A survey of crystals that contain vanadium: computed net spin moments per atom

Gathered in the table are 13 crystals that contain vanadium, together with their net spin moments per atom as calculated with GPAW using PBE. Structural relaxation preceded the calculations and was performed with PBEsol. The mean atomic mass requires no calculation, since it is fixed by the formula of each crystal.

| crystal | structure | mean atomic mass (u) | net moment per atom (μB) |
|---|---|---|---|
| TiNb2VSe8 | C2/m | 76 | 0.19 |
| HfVN2 | P4/mmm | 64 | 0.29 |
| LiVF4 | I4_1md | 22 | 0.33 |
| VSi5SnC5 | Cm | 31 | 0.04 |
| VTe2 | CdI2 type | 102 | 0.23 |
| VPdPt2Si2Ge2 | Pm | 94 | 0.16 |
| VCo8Si2Ge | Pm | 54 | 0.20 |
| TiVO4 | I-4m2 | 27 | 0.16 |
| TiTa2VSe8 | C2/m | 91 | 0.18 |
| V3Mn3SnPb | P-6m2 | 80 | 0.33 |
| Ti2V3Ge3 | P6_3/mcm | 58 | 0.33 |
| NbVSe4 | Cmmm | 77 | 0.11 |
| Li2VS2 | Fmm2 | 26 | 0.37 |

Of the crystals in the table, Li2VS2 has the largest net spin moment per atom, at 0.37 μB, while VSi5SnC5 has the smallest, at 0.04 μB. Across the table, the mean atomic mass and the net spin moment per atom appear largely unrelated. A mean net spin moment per atom of 0.13 μB is found for the 3 crystals that contain silicon, whereas the others reach an average of 0.25 μB.